The table lists the maximum atomic spin moment and band gap on the k-point mesh of 17 crystals of three elements, calculated with r2SCAN in VASP 6.6.1. The crystal structures had been relaxed with PBE+U beforehand. Gaps under 0.1 eV are given as zero.

```
crystal             max. spin moment of an atom (μB)  gap on the k-point mesh (eV)
Cr2Se3O9 (P6_3/m)                                2.9                          2.66
Mn3SnO8 (P6_3mc)                                 2.9                          1.82
Co2PbF10 (C2)                                    3.1                          1.29
MgVF5 (C2/c)                                     1.9                          0.99
Li4VF8 (P2)                                      1.0                          0.88
SrMn4O9 (Pmmn)                                   3.0                          0.24
LiMn11O17 (R3m)                                  4.4                          0.00
V3MnF14 (C2/m)                                   4.5                          0.00
KFe2F6 (C2/c)                                    4.2                          0.00
BaCr4O9 (P-6c2)                                  2.9                          0.00
CrOsO4 (C2/m)                                    2.7                          0.00
VRh2O6 (P4_2/mnm)                                0.8                          0.00
Co5HgF12 (Cmmm)                                  2.8                          0.00
Zr2Fe4O9 (P3c1)                                  4.0                          0.00
Lu4Mn3O10 (I4/mmm)                               3.9                          0.00
Co4SiO7 (P6_3)                                   2.8                          0.00
La3Co2O7 (Cmcm)                                  2.3                          0.00
```

For these crystals, the maximum atomic spin moment gives no clear indication of the band gap on the k-point mesh.